Each row of the table below is one of 10 crystals of three elements. The columns give the effective electron mass, minimum direct gap and mean nearest-neighbour distance, which we calculated with rVV10 in Quantum ESPRESSO 7.5.

```
crystal          structure  electron mass (mₑ)  minimum direct gap (eV)  mean nearest-neighbour distance (Å)
KTaO3     cubic perovskite                 0.4                    2.805                               2.1787
ZnPb2F6             I4/mmm                 0.8                    4.090                               2.2367
SiGeP2                P3m1                 0.4                    1.240                               2.3258
Rb2CaH4             I4/mmm                 0.8                    3.219                               2.4204
ZrIN                  Pmmn                 0.4                    1.285                               2.4404
MgSnS2              P4/nmm                 0.5                    1.143                               2.6234
WMoTe4               P-6m2                 0.5                    0.798                               2.7757
Bi2TeSe2              R-3m                 0.1                    0.443                               3.0036
In2ICl                Amm2                 0.3                    1.253                               3.0549
PbBi2Te4              R-3m                 0.1                    0.392                               3.1911
```

The minimum direct gap and the mean nearest-neighbour distance tended to move in opposite directions. Crystals whose minimum direct gap was larger mostly had a mean nearest-neighbour distance that was smaller. The trend breaks for ZrIN and SiGeP2. Although the minimum direct gap of ZrIN is larger (1.285 eV, compared with 1.240 eV for SiGeP2), the mean nearest-neighbour distance of ZrIN is larger (2.4404 Å, compared with 2.3258 Å). The tendency did not hold for In2ICl and MgSnS2 either. Although In2ICl had a larger minimum direct gap (1.253 eV, compared with 1.143 eV for MgSnS2), its mean nearest-neighbour distance (3.0549 Å) was larger than that of MgSnS2 (2.6234 Å). The minimum direct gap alone did not fix the mean nearest-neighbour distance. For example, SiGeP2 (1.240 eV) and In2ICl (1.253 eV) were very close in minimum direct gap, but their mean nearest-neighbour distance values, 2.3258 Å and 3.0549 Å, were clearly apart. We split the table into two groups. The 3 crystals that contain tellurium had a mean minimum direct gap of 0.544 eV, and the rest had a mean of 2.148 eV.